A table of surface energy, work function and density of states near the Fermi level for films with (100) faces

The table lists the calculated surface energy, work function and density of states near the Fermi level of 14 films with (100) faces, obtained at the PBEsol level with VASP.

```
crystal          crystal structure    film  surface energy (J/m²)  work function (eV)  DOS within 0.2 eV of the Fermi level (states/eV per atom)
RhRu(100)                       C2   5.7 Å                    3.1                4.86                                                      1.321
MgNi2P(100)                   Pnma   9.6 Å                    1.6                3.52                                                      0.413
VAl3(100)                   I4/mmm   5.6 Å                    2.1                4.48                                                      0.692
LaAl3Au(100)                  I4mm   8.7 Å                    1.4                4.08                                                      0.654
Si2Ge4Sn3C(100)               Imm2   8.0 Å                    0.9                4.51                                                      0.406
WMo5(100)                     P2/m  10.8 Å                    3.3                4.08                                                      0.616
SrYCoO4(100)                  I4mm   9.2 Å                    1.3                3.45                                                      0.425
AlWMo(100)                    I4mm   6.5 Å                    3.1                4.10                                                      0.806
PdSe2(100)                    Pa-3  15.8 Å                    0.4                4.90                                                      0.563
HfPtGe2(100)                Pmn2_1   7.6 Å                    1.6                4.43                                                      0.560
CaLi2(100)                  I4/mmm  13.3 Å                    0.5                2.94                                                      0.812
BaNi2As2(100)               I4/mmm   8.2 Å                    0.8                3.71                                                      0.845
VWO4(100)                     Cmmm  13.2 Å                    1.0                4.63                                                      0.405
ZrTi2N3(100)                  C2/m   6.5 Å                    1.3                2.50                                                      0.412
```

Knowing the work function of a crystal here said little about its surface energy. No crystal in the table exceeded the work function of PdSe2(100), which came to 4.90 eV, and none fell below the 2.50 eV of ZrTi2N3(100). Although the work function of RhRu(100) (4.86 eV) was close to that of PdSe2(100) (4.90 eV), their surface energies differed markedly, at 3.1 J/m² and 0.4 J/m².